For 17 films that contain nickel, the surface energy and work function were calculated with PBE, using VASP. The table collects the results.

| crystal | crystal structure | film | surface energy (J/m²) | work function (eV) |
|---|---|---|---|---|
| NiRu(10-10) | R-3m | 5.3 Å | 2.495 | 4.729 |
| Fe2CoNi(100) | Imm2 | 3.7 Å | 2.156 | 4.224 |
| YNi2B2C(100) | I4/mmm | 7.1 Å | 2.136 | 4.096 |
| AlNiCu(010) | Cm | 4.1 Å | 1.748 | 4.346 |
| NiPtSi2(010) | Pmn2_1 | 16.2 Å | 1.742 | 4.868 |
| NiPtSi(11-20) | P3m1 | 3.9 Å | 1.640 | 4.983 |
| NiSi(010) | Pmmn | 4.9 Å | 1.636 | 4.602 |
| Ni3Pd(100) | Pmmn | 8.4 Å | 1.616 | 5.048 |
| NiPtSiGe(010) | Pmc2_1 | 18.0 Å | 1.612 | 4.683 |
| NiH(110) | rock salt | 15.8 Å | 1.574 | 4.461 |
| NiAu2Pd(110) | P4/mmm | 8.3 Å | 1.242 | 5.170 |
| Ni2Ge(100) | Pnma | 10.3 Å | 1.238 | 4.620 |
| NiRuSi4(101) | P4/mmm | 6.4 Å | 1.069 | 5.018 |
| Ni2SiGe(110) | Pmm2 | 11.4 Å | 0.716 | 4.654 |
| Ni2SbTe2(11-20) | P6_3/mmc | 7.8 Å | 0.701 | 4.731 |
| CoNiSi2As2(11-20) | R3m | 8.2 Å | 0.680 | 4.597 |
| NiO(001) | rock salt | 4.2 Å | 0.548 | 4.389 |

Knowing the surface energy of a crystal here says little about its work function. NiAu2Pd(110) has the largest work function in the table, 5.170 eV, and YNi2B2C(100) has the smallest, at 4.096 eV.